# Worked example: minimum direct gap, electron affinity and ionisation energy of films that contain zinc

In this example, 9 films that contain zinc are compared. Their minimum direct gap, electron affinity and ionisation energy were calculated with LDA, using GPAW. For the relaxation of the crystal structures, which was done before these calculations, PBE had been used.

```
crystal           crystal structure    film  minimum direct gap (eV)  electron affinity (eV)  ionisation energy (eV)
Zn3TeSeS(010)                    Cm   4.1 Å                    2.651                    3.34                     6.0
ZnCd2Te3(11-20)                P3m1   4.6 Å                    2.123                    3.49                     5.6
ZnBe3TeSe2S(010)                 Cm   3.8 Å                    2.126                    3.75                     5.5
ZnTe(110)               zinc blende  10.9 Å                    1.441                    3.98                     5.4
ZnBeO2(11-20)                  P3m1   4.5 Å                    2.621                    3.99                     6.6
CdZnS2(11-20)                   R3m   8.0 Å                    1.821                    4.50                     6.3
MgZnSe2(10-10)               P6_3mc   7.2 Å                    1.528                    4.70                     6.2
ZnGeP2(110)                   I-42d   5.8 Å                    0.397                    5.34                     5.6
ZnO(10-10)                 wurtzite  11.4 Å                    0.867                    5.38                     6.2
```

It can be seen that minimum direct gap and electron affinity mostly run in opposite directions: the crystals with a larger minimum direct gap usually have a smaller electron affinity. The trend does not hold everywhere. Compared with ZnCd2Te3(11-20), ZnBeO2(11-20) has a larger minimum direct gap (2.621 eV against 2.123 eV), but its electron affinity is larger (3.99 eV against 3.49 eV).

A second case of this kind is given by CdZnS2(11-20) and ZnTe(110). The minimum direct gap is 1.821 eV for CdZnS2(11-20) and 1.441 eV for ZnTe(110), so it is larger for CdZnS2(11-20). The electron affinity, however, is 4.50 eV for CdZnS2(11-20) and 3.98 eV for ZnTe(110), which means that it is larger for CdZnS2(11-20). The table can be split into the 3 crystals that contain sulfur and the rest. The mean minimum direct gap is 2.199 eV for the first group and 1.496 eV for the second.